This table gives calculated density and density of states near the Fermi level for 12 crystals that contain tantalum. The calculations used PBE and were run in VASP 6.6.1. No calculation was needed for the mean atomic mass. It is fixed by each formula.

| crystal | density (g/cm³) | DOS within 0.2 eV of the Fermi level (states/eV per atom) | mean atomic mass (u) |
|---|---|---|---|
| ZrTaNbS6 (P3m1) | 5.7 | 0.29 | 61.94 |
| Ti2TaMoSi4 (Pmm2) | 6.6 | 0.44 | 60.62 |
| TaNiO4 (Cmmm) | 7.7 | 0.33 | 50.61 |
| BaSrTa2O6 (P4/mmm) | 8.2 | 0.25 | 68.28 |
| Ta2NbCrN4 (P3m1) | 9.4 | 0.33 | 70.35 |
| TaReSi4 (C2/m) | 9.6 | 0.20 | 79.92 |
| ZrTaNb2N4 (R3m) | 9.6 | 0.43 | 64.25 |
| TiTaN (Cmmm) | 10.3 | 0.55 | 80.94 |
| TaAlAgRu (F-43m) | 10.8 | 0.95 | 104.22 |
| TaWCO (P3m1) | 12.7 | 0.81 | 98.20 |
| Ta2FeRu (P4/mmm) | 14.1 | 0.68 | 129.70 |
| Ta4WC5 (I4/m) | 14.5 | 0.35 | 96.77 |

On the whole, the density and the mean atomic mass rise together, though not in every case. TaNiO4 and ZrTaNbS6 run the other way. The density of TaNiO4, at 7.7 g/cm³, is higher than the 5.7 g/cm³ of ZrTaNbS6, yet the mean atomic mass of TaNiO4 is lower, at 50.61 u against 61.94 u. ZrTaNbS6 has heavier atoms than TaNiO4, yet it is less dense. Its atoms just take up more space: 18.050 Å³ each for ZrTaNbS6, 10.983 Å³ for TaNiO4. The density is highest for Ta4WC5 (14.5 g/cm³) and lowest for ZrTaNbS6 (5.7 g/cm³).